**Gap between filled and empty levels and defect formation energy calculated for point defects in crystals that contain antimony**

Using CP2K with PBEsol, we computed the gap between filled and empty levels and defect formation energy of 7 point defects in crystals that contain antimony, and the table reports the results.

\begin{tabular}{lrrrr}
\hline
crystal & crystal structure & defect & gap between filled and empty levels (eV) & defect formation energy (eV) \\
\hline
Li2NbSbO6 & R-3 & Nb-on-Sb antisite, cell of 40 atoms & 2.7 & -5.188 \\
BiSbTe3 & – & Te vacancy (next to 2 Bi and 1 Sb), sheet, cell of 19 atoms & 0.5 & 1.250 \\
Sb4Te4SeS & – & Te vacancy (site 1 of 4), sheet, cell of 19 atoms & 0.1 & 1.638 \\
K2NbSbO6 & Pmm2 & O vacancy (site 3 of 5), cell of 29 atoms & 0.0 & 4.007 \\
Ge2Sb2Te5 & Cm & Sb vacancy (site 2 of 2), cell of 35 atoms & 0.0 & 1.142 \\
Al4Sb3P & P-42m & Al vacancy, −1\% biaxial strain in the (001) plane, cell of 31 atoms & 0.0 & 2.189 \\
Sb2Se3 & – & Sb vacancy (6-fold site), sheet, cell of 29 atoms & 0.0 & 2.745 \\
\hline
\end{tabular}

- Among these crystals, the O vacancy in K2NbSbO6 has the highest defect formation energy, 4.007 eV, and the Nb-on-Sb antisite in Li2NbSbO6 the lowest, -5.188 eV.
- The gap between filled and empty levels and the defect formation energy broadly move in opposite directions: a larger gap between filled and empty levels usually goes with a lower defect formation energy.
- The Te vacancy in Sb4Te4SeS runs against this trend. Its gap between filled and empty levels is larger than that of the Sb vacancy in Ge2Sb2Te5 (0.1 eV against 0.0 eV), yet its defect formation energy is higher (1.638 eV against 1.142 eV).